**Overview of band gap and ionisation energy for films with (010) faces**

You'll find 6 films with (010) faces listed below together with their band gap and ionisation energy, each calculated with PBE using SIESTA 5.4.2. The structures had already been relaxed with r2SCAN before any of these calculations.

```
crystal         crystal structure    film  band gap (eV)  ionisation energy (eV)
IrAs2(010)                 P2_1/c   6.1 Å            0.5                     5.0
HfSiO4(010)                  Cmmm  13.1 Å            1.6                     7.1
Cd2HgSeS2(010)                 Cm   6.2 Å            1.6                     5.7
Ca2PbO4(010)                 Pbam   9.7 Å            1.7                     4.8
BaSnS2(010)                P2_1/c  18.7 Å            1.9                     3.6
HfSnO4(010)                P2_1/c   9.6 Å            2.4                     7.6
```

The ionisation energy is highest for HfSnO4(010), at 7.6 eV, and lowest for BaSnS2(010), at 3.6 eV. The ionisation energy does not follow the band gap in any clear way in this set. The mean ionisation energy is 6.5 eV for the 3 crystals that contain oxygen and 4.8 eV for all the others.